## Calculated transverse speed of sound and minimum optical phonon frequency of crystals of space group Pm

For 8 crystals of space group Pm, the transverse speed of sound and minimum optical phonon frequency listed here come from calculations with PET-OMat-S, carried out in UPET.

```
crystal       transverse speed of sound (km/s)  min. optical phonon at Γ (cm⁻¹)
Mg2BeCd2HgS6                              2.21                               27
Cd3Pt3SnSb                                1.29                               42
CoNi3Pt4Si8                               2.73                               49
Ti3NiPd4Si8                               2.58                               57
Fe3Ni5PdPt3                               2.57                               78
ZrNb2IrSi4                                2.89                               81
Mn3PdIrMo3                                2.78                               85
Ni8Si5Ge3                                 2.92                               89
```

Of all the crystals listed, Ni8Si5Ge3 has the highest minimum optical phonon frequency, namely 89 cm⁻¹, and Mg2BeCd2HgS6 the lowest, namely 27 cm⁻¹. Broadly speaking, a higher transverse speed of sound goes hand in hand with a higher minimum optical phonon frequency in this table. CoNi3Pt4Si8 and Fe3Ni5PdPt3 go against the tendency: CoNi3Pt4Si8 has the higher transverse speed of sound of the two (2.73 km/s against 2.57 km/s), while its minimum optical phonon frequency is lower (49 cm⁻¹ against 78 cm⁻¹). A near tie in transverse speed of sound (2.73 km/s for CoNi3Pt4Si8, 2.78 km/s for Mn3PdIrMo3) does not carry over to the minimum optical phonon frequency, which is 49 cm⁻¹ for CoNi3Pt4Si8 and 85 cm⁻¹ for Mn3PdIrMo3. Calculations of this kind cannot tell whether all of these crystals can actually be made, and some of them exist only on paper.